## Lattice parameter a, effective electron mass and band gap for a set of crystals of space group I-4 that contain oxygen

For each of 7 crystals of space group I-4 that contain oxygen, the table shows the lattice parameter a, effective electron mass and band gap. These figures were computed with r2SCAN+rVV10, using the unnamed code.

```
crystal     a (Å)  electron mass (mₑ)  band gap (eV)
SrMgMoPbO6   5.56                 1.2            2.4
Hf2SiGeO8    4.78                 1.5            5.2
ZrHfSiGeO8   4.79                 2.2            4.8
BaCaWPbO6    5.83                 0.9            3.1
Sc2TaNbO8    4.98                 2.4            3.9
Sc2TaVO8     4.92                 3.4            2.8
Sc2TaBiO8    5.05                 1.3            2.0
```

The effective electron mass ranges from 0.9 mₑ for BaCaWPbO6 to 3.4 mₑ for Sc2TaVO8. The effective electron mass mostly runs against the lattice parameter a. A larger lattice parameter a usually comes with a smaller effective electron mass.

Compare Sc2TaNbO8 with Hf2SiGeO8. With 4.98 Å against 4.78 Å, Sc2TaNbO8 has the larger lattice parameter a. Its effective electron mass, however, is larger, at 2.4 mₑ against 1.5 mₑ. The 3 crystals that contain tantalum have a mean effective electron mass of 2.4 mₑ. For the others, the mean is 1.4 mₑ.